Calculations with TPSS in VASP provide the density of states near the Fermi level, density and formation energy of the 10 crystals that contain vanadium gathered in the table below.

```
crystal,DOS within 0.2 eV of the Fermi level (states/eV per atom),density (g/cm³),formation energy (eV/atom)
ZrNb2VN4 (P3m1),0.270,7.479,-1.20
TiVIrMo (F-43m),0.388,11.147,-0.53
ZrVN2 (P-6m2),0.502,6.847,-1.30
VBeFe2 (Heusler),0.794,7.024,-0.24
VN (rock salt),0.845,6.208,-1.03
HfVFe2 (Heusler),0.862,10.584,-0.15
VO2 (P4_2/mnm),0.866,4.668,-2.32
VN (zinc blende),1.148,4.890,-0.81
ZrV2 (cubic Laves),1.945,6.620,0.05
TiV2 (cubic Laves),2.641,5.678,0.10
```

The highest density in the table belongs to TiVIrMo and the lowest to VO2, the two values being 11.147 g/cm³ and 4.668 g/cm³. Comparing the density with the density of states near the Fermi level, one finds that a higher density goes with a lower density of states near the Fermi level in most of the table. The tendency does not hold everywhere. Compared with ZrVN2, HfVFe2 has the higher density (10.584 g/cm³ against 6.847 g/cm³) but a density of states near the Fermi level that is higher, 0.862 states/eV per atom against 0.502 states/eV per atom. The tendency is broken as well by ZrV2 and VO2. Of the two, ZrV2 has the higher density (6.620 g/cm³ against 4.668 g/cm³), whereas its density of states near the Fermi level is higher: 1.945 states/eV per atom for ZrV2 and 0.866 states/eV per atom for VO2.